### Crystals of space group R-3m that contain silicon and their transverse speed of sound, longitudinal speed of sound, lattice parameter a and shear modulus

This table covers 8 crystals of space group R-3m that contain silicon. For each crystal it gives the transverse speed of sound, longitudinal speed of sound, lattice parameter a and shear modulus. The values come from calculations with PBE in VASP.

```
crystal,transverse speed of sound (km/s),longitudinal speed of sound (km/s),a (Å),shear modulus (GPa)
SiSn,2.89,4.9,4.24,36.5
TaMoSi2,2.19,5.1,3.62,40.5
ZrMoSi2,2.73,5.9,3.69,43.1
TiTaSi2,2.58,5.3,3.61,46.9
SiGe,3.82,6.2,3.96,55.6
ZrTaSi2,2.76,5.3,3.73,56.8
ZnSiN2,4.41,8.1,2.84,111.6
SiC,7.33,11.6,3.10,161.4
```

As a rule, a higher longitudinal speed of sound goes with a higher transverse speed of sound in this table. An exception is TiTaSi2. Its longitudinal speed of sound of 5.3 km/s is higher than the 4.9 km/s of SiSn. Its transverse speed of sound of 2.58 km/s is lower than the 2.89 km/s of SiSn. The transverse speed of sound ranges from 2.19 km/s for TaMoSi2 to 7.33 km/s for SiC.